## Band gap and effective electron mass, computed for crystals that contain oxygen

For 8 crystals that contain oxygen, this entry gives band gap and effective electron mass as obtained from PBE calculations in CP2K 2026.2. The geometries used here come from an earlier relaxation with rev-vdW-DF2. The column of mean atomic masses is taken from the formulas and not from the calculations.

| crystal | structure | band gap (eV) | electron mass (mₑ) | mean atomic mass (u) |
|---|---|---|---|---|
| Sn3PbO4 | Cm | 1.3 | 0.282 | 78.4 |
| ZnCdGe2O4 | Cm | 1.1 | 0.381 | 48.4 |
| SrSnO2 | P4mm | 1.1 | 0.386 | 59.6 |
| MgGeO2 | P4/nmm | 0.8 | 0.430 | 32.2 |
| TaPb2SbO6 | Pmm2 | 0.6 | 0.494 | 81.3 |
| WMo2O6 | P3m1 | 0.4 | 0.630 | 52.4 |
| WMo3O8 | P-6m2 | 0.5 | 0.638 | 50.0 |
| NbBO4 | Cmmm | 0.8 | 0.760 | 28.0 |

Between WMo2O6, at 0.4 eV, and Sn3PbO4, at 1.3 eV, lie all other band gaps of the table. The band gap and the effective electron mass mostly move in opposite directions in this table. Against the trend, NbBO4 combines a larger band gap than WMo2O6 (0.8 eV versus 0.4 eV) with a larger effective electron mass (0.760 mₑ versus 0.630 mₑ).